## Films that contain aluminium: calculated mean nearest-neighbour distance, electron affinity and band gap

The mean nearest-neighbour distance, electron affinity and band gap shown in the table for 15 films that contain aluminium are not measured but computed, using PBE as implemented in VASP.

```
crystal           crystal structure                     film  mean nearest-neighbour distance (Å)  electron affinity (eV)  band gap (eV)
Al3GaO6(100)                      –  12 Å, Ga at the surface                               1.8097                     3.6          3.537
Al2CO(010)                     Ima2                    7.8 Å                               1.8733                     3.6          0.573
AlN(0001)                         –  15 Å, Al at the surface                               1.9149                     2.0          3.223
AlGaAg2O4(11-20)              P-3m1                    7.4 Å                               1.9382                     4.3          1.012
LaAlO3(11-20)                  R-3c                    8.1 Å                               1.9752                     2.4          3.692
Al2PN(11-20)                   P3m1                   10.5 Å                               1.9890                     4.0          0.978
AlGa2P2N(010)                    Cm                    3.7 Å                               2.0028                     3.6          2.195
Al4GaP5(11-20)                  R3m                    3.9 Å                               2.3018                     3.8          2.197
Al3AsP2(100)                 Pmn2_1                    3.9 Å                               2.3263                     3.7          2.165
AlAgSeS(010)                     Cc                    4.2 Å                               2.3421                     3.5          2.713
AlGa4P5(100)                    I-4                   17.4 Å                               2.3796                     3.4          1.191
Al3SbAsP(11-20)                P3m1                    4.1 Å                               2.4035                     3.7          1.865
Al2GaAs3(100)                 I-4m2                    6.0 Å                               2.4704                     4.9          0.338
AlInSbAs(110)                P222_1                   13.1 Å                               2.5943                     4.0          0.832
GaAlSb2(11-20)                  R3m                   11.0 Å                               2.6799                     4.1          0.591
```

Crystals with a larger band gap tend to have a smaller electron affinity, although this is a tendency rather than a strict rule. A counterexample is provided by AlGaAg2O4(11-20), whose band gap of 1.012 eV is larger than the 0.573 eV of Al2CO(010), while its electron affinity (4.3 eV) is nevertheless larger than the 3.6 eV of Al2CO(010). A further exception is Al4GaP5(11-20): its band gap of 2.197 eV is larger than the 1.191 eV of AlGa4P5(100), yet its electron affinity, 3.8 eV, is larger than that of AlGa4P5(100), 3.4 eV. The two ends of the table in electron affinity are Al2GaAs3(100), with 4.9 eV, and AlN(0001), with 2.0 eV, the former having the largest electron affinity and the latter the smallest electron affinity.